## Calculated lattice parameter a, Debye temperature and shear modulus of crystals with the half-Heusler structure

Below are 16 crystals with the half-Heusler structure with their lattice parameter a, Debye temperature and shear modulus, as calculated using Quantum ESPRESSO 7.5 with PBEsol.

```
crystal  a (Å)  elastic Debye temperature (K)  shear modulus (GPa)
LiInC    5.356                            520                79.33
VCoSi    5.360                            618               113.15
TiNiSi   5.516                            596               100.60
TiNiGe   5.592                            495                90.84
HfNiGe   5.803                            381                89.29
TiPdSi   5.811                            419                62.86
LiZnAs   5.884                            388                43.92
NbFeSb   5.888                            407                87.40
TaAlPt   6.010                            331                84.26
LiHgP    6.061                            278                35.14
HfNiPb   6.137                            293                72.15
ScNiBi   6.169                            319                59.80
MgPdSb   6.266                            267                32.63
LiInGe   6.278                            318                36.83
KNaSe    7.242                            189                 7.90
BaSrGe   7.763                            161                11.44
```

As a general tendency, a higher Debye temperature goes with a higher shear modulus in this table. Compare LiInC with HfNiGe. The Debye temperature of LiInC is higher (520 K against 381 K), yet its shear modulus (79.33 GPa) is lower than that of HfNiGe (89.29 GPa). Similar Debye temperature does not guarantee similar shear modulus: HfNiGe (381 K, 89.29 GPa) and LiZnAs (388 K, 43.92 GPa) are a case in point.